For 6 crystals of space group R-3c that contain oxygen, we collect here the lattice parameter a and band gap as obtained from AM05 calculations carried out in Quantum ESPRESSO.

| crystal | a (Å) | band gap (eV) |
|---|---|---|
| Lu2O3 | 5.5512 | 4.7 |
| LiBiO3 | 5.4177 | 0.7 |
| LaCoO3 | 5.3992 | 0.0 |
| MgOsO3 | 5.3263 | 0.0 |
| LiOsO3 | 5.0912 | 0.0 |
| Al2O3 | 4.7750 | 6.1 |

In terms of lattice parameter a, the table spans from Al2O3, at 4.7750 Å, up to Lu2O3, at 5.5512 Å. There is no evident connection here between the lattice parameter a and the band gap.

One should expect band gaps obtained with AM05 to be smaller, in most cases, than measured band gaps.